### Maximum atomic spin moment, density of states near the Fermi level and degree of spin polarisation near the Fermi level of crystals of space group P4/mmm

The maximum atomic spin moment, density of states near the Fermi level and degree of spin polarisation near the Fermi level shown below were computed for 7 crystals of space group P4/mmm using vdW-DF-cx in VASP 6.6.1. All calculations start from crystal structures that were first relaxed with PBE.

```
crystal,max. spin moment of an atom (μB),DOS within 0.2 eV of the Fermi level (states/eV per atom),degree of spin polarisation (%)
MnFe7N2,3.58,1.10,36
Al2CoCu,0.41,0.43,0
Fe7NiN2,2.91,1.02,46
Fe2CoPd,2.85,0.76,61
Fe7CoN2,2.92,1.12,46
Fe5Co2Ni2Pd,2.86,1.18,75
Fe2NiCu,2.62,0.80,55
```

In most cases, a crystal with a larger maximum atomic spin moment than another also has a higher density of states near the Fermi level. An example of an exception is provided by MnFe7N2 and Fe5Co2Ni2Pd. The maximum atomic spin moment is larger for MnFe7N2 (3.58 μB) than for Fe5Co2Ni2Pd (2.86 μB), but the density of states near the Fermi level is lower for MnFe7N2, at 1.10 states/eV per atom against 1.18 states/eV per atom. Among these crystals, Fe5Co2Ni2Pd has the highest density of states near the Fermi level, at 1.18 states/eV per atom, while Al2CoCu has the lowest, at 0.43 states/eV per atom.